Using PBE in VASP, density, volume per atom and band gap were calculated for 14 crystals that contain rubidium, and the table gives the results. Only the formula is needed for the mean atomic mass, so this column is not a calculated result.

| crystal | structure | density (g/cm³) | mean atomic mass (u) | volume per atom (Å³) | band gap (eV) |
|---|---|---|---|---|---|
| Rb2PtI6 | Fm-3m | 4.9 | 125.3 | 42.761 | 0.5 |
| RbCd2Hg2As3 | P-4m2 | 7.1 | 117.0 | 27.264 | 0.0 |
| RbCd3HgAs3 | Pmm2 | 6.3 | 106.0 | 28.158 | 0.0 |
| RbCd2AsTe | I-4m2 | 4.4 | 102.6 | 38.573 | 0.0 |
| Rb6BiAs | P4/mmm | 3.8 | 99.6 | 43.982 | 0.0 |
| RbCd4P3 | R-3m | 5.0 | 78.5 | 26.015 | 0.0 |
| CsRbSc2Se4 | C2/m | 4.5 | 78.0 | 28.994 | 1.4 |
| Rb2Al2Bi2O7 | P-3m1 | 4.9 | 58.1 | 19.590 | 3.2 |
| RbS4I | F-43m | 2.5 | 56.8 | 38.429 | 0.0 |
| RbKCd2Cl6 | P4/mmm | 3.2 | 56.2 | 29.255 | 1.8 |
| Rb6ScAlO6 | Cm | 3.7 | 48.6 | 21.576 | 2.5 |
| Rb3NbO8 | I-42m | 3.7 | 39.8 | 17.759 | 2.8 |
| Rb2KGaF6 | Fm-3m | 3.6 | 39.4 | 18.070 | 5.9 |
| RbNa2BO3 | Pmmn | 3.2 | 27.2 | 14.310 | 2.9 |

The mean atomic mass and the density tend to rise together: a crystal whose mean atomic mass is higher usually has a higher density. Against the trend, the density of Rb6BiAs (3.8 g/cm³) is lower than that of Rb2Al2Bi2O7 (4.9 g/cm³), even though the mean atomic mass of Rb6BiAs is higher, 99.6 u against 58.1 u. In Rb6BiAs the atoms are heavier than in Rb2Al2Bi2O7, yet Rb6BiAs is less dense. The larger volume per atom accounts for this: 43.982 Å³ for Rb6BiAs against 19.590 Å³ for Rb2Al2Bi2O7, and density is mean atomic mass over volume per atom. For the 4 crystals that contain arsenic, the mean density comes to 5.4 g/cm³. The other crystals give a mean of 3.9 g/cm³.